Volume per atom and density were calculated for 9 crystals of two elements with HF in VASP and are collected below. The mean atomic mass needs no calculation and is given from the formula.

| crystal | structure | volume per atom (Å³) | density (g/cm³) | mean atomic mass (u) |
|---|---|---|---|---|
| TiAl | CsCl type | 16.81 | 3.70 | 37 |
| CdS | zinc blende | 27.38 | 4.38 | 72 |
| BN | zinc blende | 5.84 | 3.53 | 12 |
| ZnS | zinc blende | 21.72 | 3.73 | 49 |
| BP | zinc blende | 11.93 | 2.91 | 21 |
| BeS | zinc blende | 15.00 | 2.27 | 21 |
| InAs | zinc blende | 28.98 | 5.44 | 95 |
| SiC | zinc blende | 10.35 | 3.22 | 20 |
| HgS | zinc blende | 27.81 | 6.95 | 116 |

Where the mean atomic mass is higher, the volume per atom is mostly larger too. Counterexample: mean atomic mass of HgS is higher than that of InAs (116 u, 95 u), yet the volume per atom of HgS is smaller (27.81 Å³, 28.98 Å³).